The table lists the Fermi velocity, density, volume per atom and net spin moment per atom of 9 crystals that contain manganese, all calculated with LDA in Quantum ESPRESSO 7.5.

\begin{tabular}{lrrrrr}
\hline
crystal & structure & mean Fermi velocity (×10⁵ m/s) & density (g/cm³) & volume per atom (Å³) & net moment per atom (μB) \\
\hline
MnAl & CsCl type & 2.7 & 5.7 & 11.9 & 0.9 \\
MnCdTe2 & P-3m1 & 3.7 & 7.3 & 23.9 & 1.1 \\
MnAlFe2 & Heusler & 1.1 & 7.6 & 10.6 & 0.5 \\
MnAs & NiAs type & 3.2 & 7.7 & 14.0 & 1.0 \\
MnFe2Si & Heusler & 1.4 & 7.9 & 10.2 & 0.7 \\
MnZn3 & Cu3Au type & 4.0 & 8.5 & 12.2 & 0.4 \\
MnCrGe2 & Heusler & 3.1 & 8.6 & 12.2 & 0.6 \\
MnCo & WC type & 3.3 & 9.7 & 9.7 & 0.0 \\
MnPt3 & Cu3Au type & 3.9 & 18.8 & 14.1 & 1.0 \\
\hline
\end{tabular}

The net spin moment per atom and the volume per atom tend to move together. Where the net spin moment per atom is larger, the volume per atom is mostly larger too. MnFe2Si and MnZn3 go against this tendency. MnFe2Si has the larger net spin moment per atom (0.7 μB against 0.4 μB), yet its volume per atom, 10.2 Å³, is smaller than that of MnZn3, 12.2 Å³. MnCdTe2 reaches the largest net spin moment per atom in the table (1.1 μB), while MnCo has the smallest (0.0 μB).